The table below lists the maximum gap near the Fermi level and change in volume per atom of 12 point defects in crystals that contain gallium, calculated with PBEsol in VASP.

| crystal | crystal structure | defect | max. gap near the Fermi level (eV) | change in volume (%) |
|---|---|---|---|---|
| Al2GaIn2N5 | R3m | Mg-doped, cell of 30 atoms | 1.0 | −1.65 |
| RbGaSbH | P3m1 | Si-doped, cell of 36 atoms | 0.8 | −1.20 |
| AlGaIn2N4 | P3m1 | Ge-doped, cell of 48 atoms | 0.2 | −0.93 |
| Ti2GaCuO6 | R3 | Co-doped, cell of 40 atoms | 0.3 | −0.42 |
| AlGa2P3 | P3m1 | Zn-doped, cell of 24 atoms | 1.3 | −0.35 |
| GaInP2 | I-42d | Al-doped, cell of 32 atoms | 1.2 | 0.15 |
| AlGaInP3 | P3m1 | Sn-doped, cell of 24 atoms | 1.1 | 0.42 |
| GaIn2P3 | P3m1 | Sn-doped, cell of 24 atoms | 0.5 | 0.85 |
| Ga2InN3 | I-4m2 | 16.7% C, +2% biaxial strain in the (001) plane | 0.7 | 1.22 |
| Al2GaAs3 | Imm2 | Te-doped, cell of 30 atoms | 1.3 | 1.61 |
| AlGa2N3 | Cm | 16.7% C | 1.4 | 2.04 |
| Ga3InN4 | P3m1 | Pb-doped, cell of 32 atoms | 0.3 | 3.48 |

No clear connection between the maximum gap near the Fermi level and the change in volume per atom can be discerned in these data.